# Computed minimum optical phonon frequency, bulk modulus and shear modulus across crystals of three elements

For 14 crystals of three elements, minimum optical phonon frequency, bulk modulus and shear modulus were computed with SIESTA 5.4.2 at the PW91 level and are collected below.

```
crystal,structure,min. optical phonon at Γ (cm⁻¹),bulk modulus (GPa),shear modulus (GPa)
Na3LiI4,P-43m,-27.9,11,0.6
BaPI,Cc,31.9,28,9.0
CaGa2Se4,I-4,71.3,27,13.1
HgCdTe2,P3m1,19.5,39,13.5
LiBiTe2,R-3m,55.0,32,19.6
AlInBi2,Amm2,24.2,43,21.4
LaZnPt2,P4/mmm,58.7,112,27.0
MgHg2N2,P-3m1,60.7,102,37.6
TaNbBi2,Imm2,77.5,113,43.1
TaInO2,P-6m2,36.0,104,54.5
ZnGeN2,R3m,114.0,147,66.6
ScInN2,R-3m,134.1,178,103.8
ScInN2,P4/mmm,152.1,174,112.9
Si2SnC3,P3m1,134.5,168,133.1
```

A higher shear modulus mostly goes with a higher minimum optical phonon frequency, though not in every case. An exception is TaInO2, whose shear modulus of 54.5 GPa exceeds that of CaGa2Se4 (13.1 GPa), yet whose minimum optical phonon frequency (36.0 cm⁻¹) is lower than that of CaGa2Se4 (71.3 cm⁻¹). Minimum optical phonon frequencies range from -27.9 cm⁻¹ for Na3LiI4 to 152.1 cm⁻¹ for ScInN2 (P4/mmm). Among the 4 crystals that contain nitrogen, the mean minimum optical phonon frequency is 115.2 cm⁻¹. For all others it is 48.1 cm⁻¹.

Negative entries in the phonon frequency table denote imaginary frequencies, indicating that the structure is not stable in this form.